# Calculated maximum shift of a host atom and outward shift of the neighbours for point defects in crystals that contain germanium

This page collects the calculated maximum shift of a host atom and outward shift of the neighbours of 14 point defects in crystals that contain germanium, obtained with Tersoff in LAMMPS.

```
crystal  crystal structure                                                                                                 defect  max. shift of a host atom (Å)  mean outward shift of neighbours (Å)
SiGe7                 P3m1                                                                    Ge-on-Si antisite, cell of 72 atoms                            0.0                                 0.033
SiGe5                 Imm2  Si-on-Ge antisite (next to 2 Ge and 2 Si), −0.75% biaxial strain in the (001) plane, cell of 54 atoms                            0.0                                -0.033
SiGe3                  R3m                                                                    Ge-on-Si antisite, cell of 28 atoms                            0.0                                 0.033
SiGe4                 C2/m                                                                    Ge-on-Si antisite, cell of 30 atoms                            0.0                                 0.033
SiGe2               Pmn2_1                                                     Si-on-Ge antisite (next to 4 Ge), cell of 24 atoms                            0.0                                -0.032
Si7Ge                   Cm                                                      Ge-on-Si antisite (site 7 of 7), cell of 32 atoms                            0.0                                 0.031
Si9Ge                  R3m                                                      Ge-on-Si antisite (site 3 of 9), cell of 30 atoms                            0.0                                 0.034
Si3Ge2                 R3m                                                             Si vacancy (site 6 of 6), cell of 39 atoms                            0.2                                 0.120
SiGe                    Cm                                                             Ge vacancy (site 2 of 6), cell of 35 atoms                            0.2                                 0.156
Si5Ge                 P3m1                                                            Si vacancy (site 7 of 10), cell of 35 atoms                            0.3                                 0.276
Si2Ge                   Pm                                                             Si vacancy (site 6 of 8), cell of 23 atoms                            0.7                                 0.386
Si13Ge                 R3m                                                            Si vacancy (site 1 of 13), cell of 41 atoms                            1.2                                -0.465
Si3Ge5                 R3m                                                             Si vacancy (site 5 of 6), cell of 47 atoms                            1.2                                -0.449
Si5Ge2                 R3m                                                            Si vacancy (site 6 of 10), cell of 41 atoms                            1.2                                -0.468
```

In this table, maximum shift of a host atom and outward shift of the neighbours show no clear relation. The largest outward shift of the neighbours belongs to the Si vacancy in Si2Ge at 0.386 Å, the smallest outward shift of the neighbours to the Si vacancy in Si5Ge2 at -0.468 Å.